In this section I turn to 12 crystals that contain oxygen. Their bulk moduli, as listed below, come from calculations with MACE-MPA-0 that I carried out in MACE. Note that only the mean atomic mass is not calculated here: it is determined by the formula.

```
crystal            bulk modulus (GPa)  mean atomic mass (u)
Nb2RuWO8 (P-1)                    232                 49.89
HfTaPb2O6 (Fm-3m)                 158                 86.98
Sr2RuSnO6 (Fm-3m)                 145                 49.10
Ir3RuO8 (Immm)                    256                 67.14
Ba4S3O (Pm-3m)                     44                 82.69
Zn2CuO3 (I-4m2)                   120                 40.38
MgCd2CoO4 (P3m1)                  101                 46.51
Cu2PdPtO4 (P2/m)                  119                 61.57
Sr2MgBiO6 (Fm-3m)                  99                 50.45
Ti4In2BO (P-3m1)                  127                 55.99
Sr2LaRuO6 (R-3)                   115                 51.12
HfS2O6 (Pa-3)                      56                 37.62
```

The bulk modulus ranges from 44 GPa for Ba4S3O to 256 GPa for Ir3RuO8. Between bulk modulus and mean atomic mass the table shows no evident connection. These results do not tell us which of the crystals can be made in practice. Several of them exist only as calculated structures.